## Mean nearest-neighbour distance and isotopically pure lattice thermal conductivity at 300 K in a set of crystals of four elements

For 9 crystals of four elements, the mean nearest-neighbour distance and isotopically pure lattice thermal conductivity at 300 K given below were calculated with PET-OMat-S using UPET.

| crystal | structure | mean nearest-neighbour distance (Å) | lattice thermal conductivity at 300 K, single isotopes (W/(m K)) |
|---|---|---|---|
| Al3GaIn2N6 | P3m1 | 1.949 | 62.51 |
| Ga2BSbAs2 | P3m1 | 2.319 | 30.06 |
| Al2In2AsP3 | Amm2 | 2.455 | 23.70 |
| Al3GaAs2P2 | P-4m2 | 2.424 | 41.64 |
| Al2Ga2AsP3 | P3m1 | 2.399 | 45.59 |
| Ba2ZrSnO6 | Fm-3m | 2.277 | 7.18 |
| CaMgC2O6 | R-3 | 1.490 | 6.15 |
| Ba2ZnWO6 | Fm-3m | 2.173 | 3.30 |
| Ga7Sb2As2P3 | R3m | 2.463 | 11.59 |

Al3GaIn2N6 has the highest isotopically pure lattice thermal conductivity at 300 K in the table, 62.51 W/(m K), and Ba2ZnWO6 the lowest, 3.30 W/(m K). The isotopically pure lattice thermal conductivity at 300 K does not follow the mean nearest-neighbour distance in any clear way here.